# Calculated change in volume per atom and distance to the site's neighbours for point defects in crystals that contain silicon

This table covers 7 point defects in crystals that contain silicon. For each, the change in volume per atom and distance to the site's neighbours were computed with SevenNet-l3i5. SevenNet was used.

| crystal | crystal structure | defect | change in volume (%) | mean distance to neighbours (Å) |
|---|---|---|---|---|
| Si4GeSn2C5 | Cm | 12.5% B | -3.0 | 1.7189 |
| Si8GeC7 | Pm | 12.5% P | -0.5 | 1.9285 |
| Si5Ge3 | Pm | B-doped, cell of 32 atoms | -3.1 | 2.0658 |
| Si3Ge3N8 | R3 | Se-doped, cell of 28 atoms | 6.4 | 2.3065 |
| HfNi2Si2 | I4/mmm | 10% Cu | 0.4 | 2.3157 |
| CoNi3Si8 | Pmmm | As-doped, cell of 24 atoms | 1.0 | 2.3580 |
| Mn3Fe3Si2 | R3m | Sb-doped, cell of 32 atoms | 1.9 | 2.5283 |

The change in volume per atom ranges from -3.1 % for B-doped Si5Ge3 to 6.4 % for Se-doped Si3Ge3N8. On the whole, the change in volume per atom is larger in crystals whose distance to the site's neighbours is larger. The trend is not without exceptions. Against this tendency, the change in volume per atom of As-doped CoNi3Si8 (1.0 %) is smaller than that of Se-doped Si3Ge3N8 (6.4 %), although As-doped CoNi3Si8 has a larger distance to the site's neighbours (2.3580 Å against 2.3065 Å).